**Lattice parameter a and minimum direct gap of crystals with the zinc-blende structure**

In the following table, 7 crystals with the zinc-blende structure are compared by their lattice parameter a and minimum direct gap. These values come from calculations with rVV10 in the unnamed plane-wave code. The mean atomic mass does not come from the calculations, since it is fixed by the chemical formula.

```
crystal   a (Å)  minimum direct gap (eV)  mean atomic mass (u)
BP       4.5652                    3.453                    21
SiC      4.3942                    4.691                    20
GaN      4.5714                    1.363                    42
BAs      4.8342                    3.292                    43
AlN      4.4109                    4.011                    20
MgO      4.6040                    3.430                    20
BN       3.6384                    8.759                    12
```

On the whole, the minimum direct gap tends to be smaller where the lattice parameter a is larger. An exception is BAs: its lattice parameter a is larger than that of GaN (4.8342 Å against 4.5714 Å), yet its minimum direct gap is larger (3.292 eV against 1.363 eV). For the crystals that contain nitrogen, 3 in total, the mean lattice parameter a is 4.2069 Å. For the rest it is 4.5994 Å.